Below are HISS results for 7 gallium-doped crystals. The calculations were run in the unnamed code and give the density of states near the Fermi level and distance to the site's neighbours of each crystal.

| crystal | crystal structure | defect | DOS within 0.4 eV of the Fermi level (states/eV per atom) | mean distance to neighbours (Å) |
|---|---|---|---|---|
| La4InTe3 | I4/mmm | Ga-doped, cell of 32 atoms | 0.31 | 3.15 |
| Zr5Si3 | P6_3/mcm | Ga-doped, cell of 32 atoms | 0.35 | 2.94 |
| Nb3Sn | Pm-3n | Ga-doped, cell of 32 atoms | 0.90 | 2.87 |
| Al5Mo | R-3c | Ga-doped, cell of 48 atoms | 0.20 | 2.78 |
| Ti10Si3Ge3 | P-62m | Ga-doped, cell of 32 atoms | 0.39 | 2.74 |
| PdPt2 | I4/mmm | Ga-doped, cell of 27 atoms | 0.90 | 2.73 |
| TiAlCu2 | Heusler | Ga-doped, cell of 32 atoms | 0.31 | 2.60 |

No clear trend links the density of states near the Fermi level to the distance to the site's neighbours here.